## Crystals that contain silicon: calculated Fermi velocity and density of states near the Fermi level

For this part of the work we calculated the Fermi velocity and density of states near the Fermi level of 9 crystals that contain silicon, using PBEsol as implemented in ABINIT, and the results are collected in the table below. Structural relaxation had already been carried out with PBE before these values were calculated. The mean atomic mass depends only on the formula, so it is not an outcome of the calculations.

```
crystal,mean Fermi velocity (×10⁵ m/s),mean atomic mass (u),DOS within 0.2 eV of the Fermi level (states/eV per atom)
CaSi (Cmcm),3.74,34,0.464
MoSiC2 (R3m),3.08,37,0.400
Fe3Si (Fm-3m),2.49,49,0.778
TiNbSi2 (P4/mmm),3.74,49,0.634
SiSn (R-3m),4.62,73,0.235
Nb3Si (Cu3Au type),3.04,77,0.986
Mo3Si (Fm-3m),4.42,79,0.735
Ru3Si (Fm-3m),2.32,83,1.359
Ir3Si (Cu3Au type),2.92,151,0.950
```

Of all the entries, SiSn shows the highest Fermi velocity, namely 4.62 ×10⁵ m/s, and Ru3Si the lowest, namely 2.32 ×10⁵ m/s. Looking across the table, the Fermi velocity and the density of states near the Fermi level mostly move in opposite directions, so that a higher Fermi velocity usually comes with a lower density of states near the Fermi level. This tendency does not hold everywhere. Mo3Si has a higher Fermi velocity than MoSiC2 (4.42 ×10⁵ m/s against 3.08 ×10⁵ m/s), yet its density of states near the Fermi level of 0.735 states/eV per atom is higher than the 0.400 states/eV per atom of MoSiC2. MoSiC2 and Nb3Si have almost the same Fermi velocity (3.08 ×10⁵ m/s and 3.04 ×10⁵ m/s), yet their density of states near the Fermi level differs clearly, at 0.400 states/eV per atom and 0.986 states/eV per atom.